Calculated values of band gap and mean nearest-neighbour distance for 15 crystals of space group C2/m that contain germanium follow. Method: r2SCAN. Program: unnamed code.

| crystal | band gap (eV) | mean nearest-neighbour distance (Å) |
|---|---|---|
| GeSnO4 | 2.905 | 1.7793 |
| Ge3SnC4 | 0.443 | 1.8042 |
| Sc2Ge2O7 | 5.071 | 1.8042 |
| ZrGeO4 | 4.458 | 1.8372 |
| ZrHfGe2O8 | 2.561 | 1.9251 |
| Si4Ge | 0.743 | 2.3619 |
| Si3Ge | 0.680 | 2.3652 |
| CoGe | 0.000 | 2.3715 |
| Si2Ge | 0.658 | 2.3737 |
| Pd5Si3Ge2 | 0.000 | 2.4251 |
| Ge2Sn | 0.000 | 2.5206 |
| ReGe2 | 0.000 | 2.5434 |
| TiWGe | 0.000 | 2.5564 |
| VW3Si6Ge2 | 0.000 | 2.5888 |
| Sc2Ge3Te3Se3 | 0.431 | 2.7737 |

For Ge3SnC4 and ZrGeO4 the mean nearest-neighbour distance agrees closely (1.8042 Å, 1.8372 Å), while the band gap differs clearly (0.443 eV, 4.458 eV). A larger mean nearest-neighbour distance mostly goes with a smaller band gap in this table. Sc2Ge3Te3Se3 runs against this: its mean nearest-neighbour distance is larger than that of CoGe (2.7737 Å against 2.3715 Å), yet its band gap is larger (0.431 eV against 0.000 eV). Mean band gap: 3.749 eV for the 4 crystals that contain oxygen, 0.269 eV for the rest.